Calculated volume per atom, formation energy and lattice parameter b for crystals of space group Pm that contain silicon

Below you find the volume per atom, formation energy and lattice parameter b for 11 crystals of space group Pm that contain silicon. The numbers are calculated values. We used SevenNet-l3i5 in SevenNet.

| crystal | volume per atom (Å³) | formation energy (eV/atom) | b (Å) |
|---|---|---|---|
| CoNi3Si3Ge | 12.39 | -0.4599 | 3.269 |
| CoNi2IrSi4 | 12.74 | -0.5759 | 3.322 |
| SiGeSnN4 | 13.21 | -0.1883 | 3.164 |
| Co2Pd2Si3Ge | 13.76 | -0.4824 | 3.226 |
| Si8Ge3C5 | 13.95 | 0.2549 | 3.029 |
| TaNbIr4Mo2Si4 | 14.76 | -0.7179 | 3.857 |
| PdPt2IrSi4 | 15.20 | -0.6552 | 3.574 |
| HfTi2WSi4 | 15.30 | -0.6325 | 3.777 |
| Pd2Pt2Si3Ge | 15.68 | -0.5834 | 3.577 |
| HfSi3Ge2C2 | 16.37 | -0.0064 | 3.438 |
| Si5Sn2Pb | 27.15 | 0.2697 | 4.197 |

In most cases a larger lattice parameter b goes with a larger volume per atom. The tendency does not always hold. For TaNbIr4Mo2Si4 the lattice parameter b is 3.857 Å, for HfSi3Ge2C2 it is 3.438 Å. The volume per atom of TaNbIr4Mo2Si4 is 14.76 Å³, which is smaller than the 16.37 Å³ of HfSi3Ge2C2. Also look at CoNi3Si3Ge and Si8Ge3C5. With 3.269 Å, CoNi3Si3Ge has a larger lattice parameter b than Si8Ge3C5, which has 3.029 Å. The volume per atom does not follow. It is 12.39 Å³ for CoNi3Si3Ge and 13.95 Å³ for Si8Ge3C5. So the volume per atom of CoNi3Si3Ge is smaller. Of all crystals here, Si5Sn2Pb has the largest lattice parameter b: 4.197 Å. Si8Ge3C5 has the smallest lattice parameter b: 3.029 Å.